In the table that follows, each of 9 films that contain magnesium is listed with its mean nearest-neighbour distance, surface energy, minimum direct gap and ionisation energy, as calculated in VASP with LDA.

| crystal | crystal structure | film | mean nearest-neighbour distance (Å) | surface energy (J/m²) | minimum direct gap (eV) | ionisation energy (eV) |
|---|---|---|---|---|---|---|
| MgSiO3(001) | Pnma | 4.7 Å | 1.762 | 1.6 | 3.6 | 6.317 |
| MgO(110) | zinc blende | 8.0 Å | 1.909 | 1.6 | 3.1 | 5.746 |
| Mg3ZnO4(11-20) | P3m1 | 4.8 Å | 1.888 | 1.5 | 2.3 | 5.609 |
| MgSnO3(0001) | R-3 | 9.3 Å | 1.974 | 1.2 | 3.3 | 6.302 |
| MgZnO2(110) | P4/mmm | 10.5 Å | 2.088 | 1.0 | 2.9 | 4.740 |
| Mg4CdO5(010) | Immm | 4.3 Å | 2.103 | 1.0 | 2.3 | 5.403 |
| Mg4SiGe(101) | P4/mmm | 14.5 Å | 2.691 | 0.7 | 0.4 | 3.448 |
| MgSnSeS(11-20) | R3m | 5.9 Å | 2.541 | 0.5 | 1.9 | 5.100 |
| MgCdTe2(11-20) | P3m1 | 4.5 Å | 2.709 | 0.3 | 2.6 | 5.971 |

Among the crystals, 6 contain oxygen. Their mean surface energy is 1.3 J/m², against 0.5 J/m² for the others. As a rule, though not without exceptions, a higher surface energy goes together with a smaller mean nearest-neighbour distance in this table. MgO(110) and Mg3ZnO4(11-20) go against this tendency. MgO(110) has the higher surface energy (1.6 J/m² against 1.5 J/m²), yet its mean nearest-neighbour distance is larger: 1.909 Å against 1.888 Å.